Values of band gaps for crystals of two elements

We calculated band gaps for 8 crystals of two elements. The method was r2SCAN+D3(BJ) and the program was VASP 6.6.1. The results are collected in the table below. One column needs no calculation at all. The mean atomic mass comes straight from the chemical formula.

| crystal | structure | band gap (eV) | mean atomic mass (u) |
|---|---|---|---|
| BeS | zinc blende | 3.67 | 21 |
| SiO2 | I4_122 | 5.58 | 20 |
| SiO | zinc blende | 0.00 | 22 |
| CF4 | P1 | 10.12 | 18 |
| SiGe | CsCl type | 0.00 | 50 |
| PbS | zinc blende | 1.07 | 120 |
| BH3 | P2_1/c | 5.87 | 3 |
| InSe | rock salt | 0.00 | 97 |

Compare the columns for band gap and mean atomic mass. Where the band gap is larger, the mean atomic mass is mostly lower. PbS and SiO go against this tendency. PbS has the larger band gap of the two (1.07 eV and 0.00 eV), but its mean atomic mass of 120 u is higher than that of SiO, which is 22 u.